Using GPAW 26.7.0 with PBEsol+D3, I calculated the band gap, effective electron mass and effective hole mass of 8 crystals of three elements, and these are the values. All structures come from an earlier relaxation with PBE+D3(BJ).

```
crystal   structure  band gap (eV)  electron mass (mₑ)  hole mass (mₑ)
InBiSe3      P2_1/m            0.3                0.17           0.322
LiAuI4       P2_1/c            0.4                0.64           1.188
As4P3Cl3         Pc            0.7                0.52           1.618
GaIn2Se3       C2/m            0.7                0.18           0.234
GaInS2          R3m            0.8                0.15           0.273
SnPbI4         P2/m            1.8                0.30           0.672
BiSbI6           R3            2.1                0.49           1.373
AlBN2         P-3m1            2.1                0.84           2.435
```

Crystals with a larger effective electron mass mostly have a larger effective hole mass as well. An exception to this tendency: LiAuI4 has an effective electron mass of 0.64 mₑ, above the 0.52 mₑ of As4P3Cl3, but its effective hole mass (1.188 mₑ) is smaller than that of As4P3Cl3 (1.618 mₑ). The effective hole mass ranges from 0.234 mₑ for GaIn2Se3 to 2.435 mₑ for AlBN2.